## Crystals of space group P4/nmm: density and volume per atom

The table below lists the density and volume per atom of 7 crystals of space group P4/nmm, all calculated with PBE in VASP.

```
crystal  density (g/cm³)  volume per atom (Å³)
HfF2                10.4                 11.56
WC                  12.5                 13.00
TlH2                 8.3                 13.70
ScSi5                2.9                 17.87
Sc2Os                7.7                 20.06
NaBe2                1.1                 20.65
Ge3Te2O              5.2                 26.18
```

Broadly speaking, where the volume per atom is larger, the density is lower. Not every pair follows this. The density of WC (12.5 g/cm³) is higher than that of HfF2 (10.4 g/cm³), even though WC has a larger volume per atom, 13.00 Å³ against 11.56 Å³. WC has more room per atom than HfF2, yet it is the denser of the two. Its atoms are heavier on average, at 98 u compared with 72 u, and since density is mean atomic mass divided by volume per atom, that is enough to account for it. Of the crystals in the table, Ge3Te2O has the largest volume per atom, at 26.18 Å³, and HfF2 has the smallest, at 11.56 Å³.